On the density, isotopically pure lattice thermal conductivity at 300 K and volume per atom of crystals that contain sulfur

Calculated values of the density, isotopically pure lattice thermal conductivity at 300 K and volume per atom are given below for 9 crystals that contain sulfur. They were obtained with PET-OMAD-S, using UPET. It should be borne in mind that the mean atomic mass is determined by the chemical formula alone and was not calculated.

| crystal | density (g/cm³) | lattice thermal conductivity at 300 K, single isotopes (W/(m K)) | mean atomic mass (u) | volume per atom (Å³) |
|---|---|---|---|---|
| K2PtS2 (Immm) | 4.8 | 3.0 | 67.48 | 23.6 |
| Zn3HgS4 (P-4m2) | 5.3 | 4.1 | 65.62 | 20.6 |
| Cd4Se3S (P-43m) | 5.5 | 7.7 | 89.83 | 27.3 |
| Zn2CdSeS2 (Cmc2_1) | 4.9 | 8.5 | 64.38 | 21.9 |
| Mg2CdS3 (I-4m2) | 3.1 | 8.8 | 42.87 | 23.2 |
| MgCd2S3 (Imm2) | 4.0 | 9.1 | 57.55 | 24.0 |
| ZnCu2GeS4 (I-4) | 4.5 | 9.7 | 49.17 | 18.2 |
| BPS4 (I-4) | 2.5 | 15.7 | 28.34 | 18.6 |
| Zn3CdS4 (P-43m) | 4.4 | 17.1 | 54.60 | 20.5 |

A tendency is seen for the mean atomic mass to decrease as the isotopically pure lattice thermal conductivity at 300 K increases: crystals with a higher isotopically pure lattice thermal conductivity at 300 K mostly show a lower mean atomic mass. The tendency does not hold for Zn3CdS4 and Mg2CdS3. Here Zn3CdS4 has the higher isotopically pure lattice thermal conductivity at 300 K (17.1 W/(m K), against 8.8 W/(m K) for Mg2CdS3), but its mean atomic mass, 54.60 u, is higher than the 42.87 u found for Mg2CdS3.